Using VASP 6.6.1 with PBE, we computed the mean nearest-neighbour distance and surface energy of 9 films that contain bismuth. The table gives the values.

```
crystal           crystal structure    film  mean nearest-neighbour distance (Å)  surface energy (J/m²)
Rb3Bi(0001)                P6_3/mmc   5.8 Å                                3.872                  0.149
AlBiO3(100)                    C2/m  11.8 Å                                1.966                  0.244
Bi2SO2(101)                  I4/mmm  11.1 Å                                2.331                  0.276
Ni3Bi4(001)                    C2/m  11.1 Å                                2.604                  0.391
LuBi(001)                 rock salt   9.3 Å                                3.053                  0.493
Ba2InBi(010)                   Amm2   8.0 Å                                3.353                  0.553
Li2NbBiO6(11-20)                R-3   5.3 Å                                1.954                  0.742
La4BiSb(100)                   I4mm   9.4 Å                                3.294                  0.767
Y2Pt2BiSb(11-20)                R3m   7.1 Å                                2.806                  1.056
```

Sorting the crystals by surface energy did not bring the mean nearest-neighbour distance into any clear order.